Below are 16 crystals of space group P-3m1 with their density, elastic constant C12 and elastic constant C44. All values come from PET-OMat-S calculations run in UPET 0.3.1.

```
crystal,density (g/cm³),C12 (GPa),C44 (GPa)
Al6Co2Ni,4.1,83,43.5
Ag5AuSn6,8.3,67,18.5
SrMg2SnH8,2.2,22,0.9
Fe3Co2Pt,10.7,130,28.5
TlIr2Ge2,13.0,117,31.8
LiAg2,7.3,49,16.1
Mg3TeSe2,4.4,30,36.4
Mn3HgTe4,6.8,10,4.3
CoNi3Si2,7.4,223,60.5
TaMoN2,12.1,214,269.0
Ta2NbC3,12.0,176,210.2
Co2Ni9Pt,10.3,135,78.5
In3Ag5,8.7,51,5.7
MnCo6,9.1,36,88.6
Ni3Pd,9.7,154,44.8
BaSrSi4,3.8,44,48.6
```

The highest density in the table belongs to TlIr2Ge2 (13.0 g/cm³), the lowest to SrMg2SnH8 (2.2 g/cm³). Crystals with a higher elastic constant C12 mostly have a higher density as well. The tendency does not hold for CoNi3Si2 and TlIr2Ge2. With an elastic constant C12 of 223 GPa against 117 GPa, CoNi3Si2 still has a density of 7.4 g/cm³, which is lower than the 13.0 g/cm³ of TlIr2Ge2.